Minimum direct gaps for crystals of three elements

The table lists 11 crystals of three elements with their minimum direct gaps, calculated with HSE06@PBE in GPAW 26.7.0. The crystal structures had been relaxed beforehand with PBE. The mean atomic mass requires no calculation beyond the formula.

```
crystal         structure  mean atomic mass (u)  minimum direct gap (eV)
TlAgI2             P4/mmm                 141.5                     2.20
SiGe2Sn             I-42d                  73.0                     0.68
Ga3As2P            P6_3mc                  65.0                     1.29
Cd2P3Cl              C2/c                  58.9                     2.23
AlAgS2              I-42d                  49.7                     3.04
BeSiAs2             I-42d                  46.7                     1.68
CsSbF6                R-3                  46.1                     7.38
KCdF3    cubic perovskite                  41.7                     6.70
LiMgAs       half-Heusler                  35.4                     2.35
Li8PbO6               R-3                  23.9                     3.89
LiAlO2                R3m                  16.5                     7.06
```

Of all entries, the minimum direct gap is largest for CsSbF6, at 7.38 eV, and smallest for SiGe2Sn, at 0.68 eV. The mean atomic mass and the minimum direct gap tend to move in opposite directions. Against the tendency, the minimum direct gap of CsSbF6 is larger than that of Li8PbO6 (7.38 eV against 3.89 eV), although CsSbF6 has the higher mean atomic mass (46.1 u against 23.9 u). For BeSiAs2 and CsSbF6, the mean atomic masses nearly coincide at 46.7 u and 46.1 u, whereas the minimum direct gap is 1.68 eV for BeSiAs2 and 7.38 eV for CsSbF6. Averaged over the 3 crystals that contain arsenic, the minimum direct gap is 1.77 eV. Over the remaining crystals it is 4.15 eV.